Calculations with PBE, carried out in VASP 6.6.1, provided the formation energy, volume per atom, density and density of states near the Fermi level of the 15 crystals of space group I-4m2 given in the table.

| crystal | formation energy (eV/atom) | volume per atom (Å³) | density (g/cm³) | DOS within 0.2 eV of the Fermi level (states/eV per atom) |
|---|---|---|---|---|
| Ti4CN | -0.982 | 13.091 | 4.60 | 0.545 |
| AlNiCu | 0.016 | 14.412 | 5.73 | 0.554 |
| ScCu2IN2 | -0.271 | 14.710 | 6.15 | 0.326 |
| ZrNiPtSi2 | -0.848 | 15.072 | 8.84 | 0.686 |
| GdNiRuSi2 | -0.845 | 15.992 | 7.75 | 0.525 |
| Ga2InAsN2 | -0.025 | 16.795 | 5.89 | 0.129 |
| AlNiAu | -0.106 | 17.115 | 9.14 | 0.572 |
| LaFePtSi2 | -0.840 | 17.232 | 8.60 | 0.558 |
| Ge4C | 0.429 | 18.613 | 5.40 | 0.094 |
| GaGe | 0.140 | 19.199 | 6.16 | 0.472 |
| SmGa3Pd | -0.617 | 19.788 | 7.82 | 1.909 |
| AlGa2Sb2N | 0.154 | 22.936 | 5.12 | 0.333 |
| SrZnPdSn2 | -0.509 | 24.609 | 6.71 | 0.367 |
| LaGeAs | -0.785 | 24.747 | 6.41 | 0.494 |
| GePb | 0.295 | 26.410 | 8.80 | 0.550 |

In general, a higher density is accompanied by a higher density of states near the Fermi level. One deviation from the trend is found when ScCu2IN2 is compared with Ti4CN: with a higher density (6.15 g/cm³ against 4.60 g/cm³), ScCu2IN2 nevertheless has a density of states near the Fermi level that is lower (0.326 states/eV per atom against 0.545 states/eV per atom). Although the densities of GdNiRuSi2 and SmGa3Pd are almost equal, at 7.75 g/cm³ and 7.82 g/cm³, their densities of states near the Fermi level are clearly different, at 0.525 states/eV per atom and 1.909 states/eV per atom.